Calculated Grüneisen parameter and longitudinal speed of sound of crystals of space group Pmmm that contain boron

Calculated values of Grüneisen parameter and longitudinal speed of sound are reported here for 9 crystals of space group Pmmm that contain boron. They were obtained with Quantum ESPRESSO 7.5 at the PBEsol level.

```
crystal  Grüneisen parameter at 300 K  longitudinal speed of sound (km/s)
YScB4                            1.24                                9.60
MgScB4                           1.25                               11.08
MgTiB4                           1.29                               11.27
ScHfB4                           1.30                                8.49
YZrB4                            1.30                                9.16
HfTiB4                           1.33                                8.60
HfNbB4                           1.59                                8.06
HfTaB4                           1.69                                7.17
HfAlB4                           1.76                                7.52
```

Across the table, the Grüneisen parameter is largest for HfAlB4 (1.76) and smallest for YScB4 (1.24). In most cases, a crystal whose longitudinal speed of sound is higher has a Grüneisen parameter that is smaller. A comparison of MgTiB4 and YScB4 runs against this tendency. MgTiB4 has the higher longitudinal speed of sound of the two (11.27 km/s against 9.60 km/s), while its Grüneisen parameter (1.29) is larger than that of YScB4 (1.24). Taking the 5 entries that contain hafnium separately, we obtain a mean Grüneisen parameter of 1.53, against 1.27 for the rest of the table.